# Results for crystals that contain germanium: effective hole mass and minimum direct gap

This table holds calculated effective hole mass and minimum direct gap for 10 crystals that contain germanium. The method was r2SCAN, run in VASP. Before these calculations, the structures had been relaxed with PBE.

```
crystal    structure  hole mass (mₑ)  minimum direct gap (eV)
Sc2GeSnO6         R3           2.257                    2.520
ZrHfGe2O8       Pmmm           2.086                    1.457
Si2GeCO8          P3           1.991                    4.715
GeSnO3          Amm2           1.642                    2.733
HfGe3O8         Immm           1.588                    1.940
Ge2SiN4          R3m           0.693                    2.354
MoGePbO6        P312           0.655                    1.003
Si4GeC5           Cm           0.450                    2.369
Si13Ge3           Cm           0.195                    0.785
Si2Ge3Sn        Imm2           0.089                    0.674
```

The effective hole mass tends to follow the minimum direct gap. It is mostly larger where the minimum direct gap is larger. Si4GeC5 and ZrHfGe2O8 break the tendency. With 2.369 eV, the minimum direct gap of Si4GeC5 is larger than the 1.457 eV of ZrHfGe2O8. Its effective hole mass, 0.450 mₑ, is smaller than the 2.086 mₑ of ZrHfGe2O8. Si2GeCO8 has the largest minimum direct gap in the table, at 4.715 eV. Si2Ge3Sn has the smallest, at 0.674 eV. These calculations do not tell whether each crystal can be made. Some of them are only hypothetical.